For 12 crystals that contain titanium, the transverse speed of sound, Poisson's ratio and volume per atom were computed with SevenNet-l3i5 in SevenNet, and the results appear in the table. The average atomic mass came from the formula alone, not from the calculations.

```
crystal        structure  transverse speed of sound (km/s)  Poisson's ratio  mean atomic mass (u)  volume per atom (Å³)
TiMo3               Cmmm                              2.18             0.41                    84                16.008
TiMo6               Fmmm                              2.02             0.42                    89                15.951
TiMo           CsCl type                              2.50             0.40                    72                15.863
TiTaRu2           P4/mmm                              2.02             0.41                   108                15.333
HfTi2WSi4             Pm                              2.89             0.33                    71                15.299
TiMoP2              Imm2                              3.53             0.31                    51                14.864
Ba2TiPbO6         P4/mmm                              3.30             0.24                    63                14.809
Ba2Ti4SnPbO12       Amm2                              2.57             0.26                    49                14.789
TiTaFe2          Heusler                              2.10             0.40                    85                13.708
LaTi2SbO6             Cm                              2.86             0.26                    45                12.967
NaLiTi4O6          P-3m1                              3.08             0.35                    26                 9.916
Ti4Cr3N7            C2/m                              3.88             0.33                    32                 9.360
```

Where the transverse speed of sound was higher, the mean atomic mass was usually lower. The tendency did not hold for Ba2TiPbO6 and LaTi2SbO6. Although Ba2TiPbO6 had the higher transverse speed of sound, 3.30 km/s against 2.86 km/s, its mean atomic mass was higher (63 u against 45 u). The comparison of HfTi2WSi4 with Ba2Ti4SnPbO12 turned up a further case. The transverse speed of sound of HfTi2WSi4 was higher (2.89 km/s versus 2.57 km/s), and yet the mean atomic mass of HfTi2WSi4 was higher (71 u versus 49 u).

Not all of these crystals were necessarily makeable, and calculations like these could not tell. Some existed only on paper.